Listed below are 10 point defects in crystals that contain silicon together with their distance to the site's neighbours, change in volume per atom and maximum gap near the Fermi level. Each value comes from a calculation with PBEsol in Quantum ESPRESSO 7.5.

| crystal | crystal structure | defect | mean distance to neighbours (Å) | change in volume (%) | max. gap near the Fermi level (eV) |
|---|---|---|---|---|---|
| SiC | P6_3mc | 4.17% As | 2.2129 | 3.07 | 0.29 |
| SiGeSn2O8 | Cmmm | Sb-doped, cell of 48 atoms | 2.0486 | 2.55 | 0.99 |
| HfSi2SnO8 | I-4m2 | Al-doped, cell of 36 atoms | 1.7466 | 1.06 | 2.81 |
| Si3GeO8 | C2/m | 16.7% Al | 1.8737 | 1.90 | 3.84 |
| TiSiO4 | F-43m | Al-doped, cell of 24 atoms | 1.7393 | -1.62 | 3.95 |
| SiO2 | rutile | 6.25% F | 1.9695 | 4.48 | 4.26 |
| Si2GeO6 | C2 | 25% B | 1.4632 | -6.00 | 4.34 |
| MgSiO3 | C2/m | 16.7% Al | 1.7739 | 0.60 | 4.56 |
| Y2Si2O7 | C2/m | Ge-doped, cell of 33 atoms | 1.7463 | 1.31 | 4.71 |
| Rb2SiF6 | Fm-3m | Cl-doped, cell of 36 atoms | 2.2550 | 3.41 | 6.12 |

Of the crystals in the table, SiO2 with 6.25% F has the largest change in volume per atom, at 4.48 %, and Si2GeO6 with 25% B has the smallest, at -6.00 %. The distance to the site's neighbours and the change in volume per atom mostly move in the same direction. A crystal with a larger distance to the site's neighbours usually also has a larger change in volume per atom. Compare SiC with 4.17% As and SiO2 with 6.25% F: the distance to the site's neighbours is larger for SiC with 4.17% As (2.2129 Å as opposed to 1.9695 Å), yet the change in volume per atom of SiC with 4.17% As is smaller, at 3.07 % against 4.48 %. Another exception is MgSiO3 with 16.7% Al compared with Ge-doped Y2Si2O7. The distance to the site's neighbours of MgSiO3 with 16.7% Al is larger, at 1.7739 Å versus 1.7463 Å, but its change in volume per atom (0.60 %) is smaller than that of Ge-doped Y2Si2O7 (1.31 %).